### Mean nearest-neighbour distance and basal-plane Drude plasma energy for a set of crystals of the NiAs type

The values in the table below are the mean nearest-neighbour distance and basal-plane Drude plasma energy of 12 crystals of the NiAs type, calculated with PBEsol using the unnamed code.

```
crystal,mean nearest-neighbour distance (Å),basal-plane Drude plasma energy (eV)
VAs,2.4715,2.53
NiAs,2.4176,6.43
WP,2.4481,5.41
TiAs,2.5761,3.00
AlRu,2.5488,5.07
ZnCu,2.5650,8.94
HfN,2.2532,3.77
NiSn,2.5496,7.74
ScSe,2.7129,3.39
TaP,2.5174,3.38
NbC,2.2243,4.16
ScTe,2.9080,2.93
```

The mean nearest-neighbour distance ranges from 2.2243 Å for NbC up to 2.9080 Å for ScTe. The mean nearest-neighbour distance and the basal-plane Drude plasma energy do not seem to be connected in any obvious way here. TiAs and ZnCu have nearly the same mean nearest-neighbour distance, 2.5761 Å and 2.5650 Å, yet their basal-plane Drude plasma energies differ clearly, at 3.00 eV and 8.94 eV.